**Computed minimum direct gap, ionisation energy and electron affinity for films with (111) faces**

The table holds 13 films with (111) faces. It lists their minimum direct gap, ionisation energy and electron affinity. CP2K 2026.2 was used to compute these with PBE.

```
crystal        crystal structure                     film  minimum direct gap (eV)  ionisation energy (eV)  electron affinity (eV)
Cs2SnI6(111)               Fm-3m                   20.9 Å                      0.3                     5.7                   5.394
CdF2(111)               fluorite                   19.0 Å                      3.3                     8.3                   5.367
Cd3Br2F4(111)                  –  10 Å, Br at the surface                      2.0                     7.3                   5.268
K2PtBr6(111)               Fm-3m                   11.5 Å                      1.4                     6.2                   4.893
Cu2O(111)                  Pn-3m                   10.0 Å                      0.5                     4.9                   4.437
Ge(111)                  diamond          9.9 Å, H-capped                      0.3                     4.0                   3.711
Si(111)                  diamond         15.8 Å, H-capped                      1.6                     4.7                   3.633
Cs2TeCl6(111)              Fm-3m                    6.2 Å                      3.0                     6.3                   3.523
Cd3H2F4(111)                   –   10 Å, H at the surface                      2.4                     5.6                   3.317
CaCl2(111)                     –   8 Å, Cl at the surface                      5.3                     7.5                   2.374
CaClF(111)                     –    8 Å, F at the surface                      4.9                     6.2                   1.580
CaF2(111)               fluorite                    9.4 Å                      6.9                     8.0                   1.308
BaF2(111)               fluorite                   18.0 Å                      6.2                     7.2                   1.068
```

The electron affinity mostly falls as the minimum direct gap grows. A few crystals may break this pattern. Compare CdF2(111) with Ge(111). The minimum direct gap is larger for CdF2(111), at 3.3 eV against 0.3 eV. The electron affinity of CdF2(111), 5.367 eV, is nevertheless larger than that of Ge(111), 3.711 eV.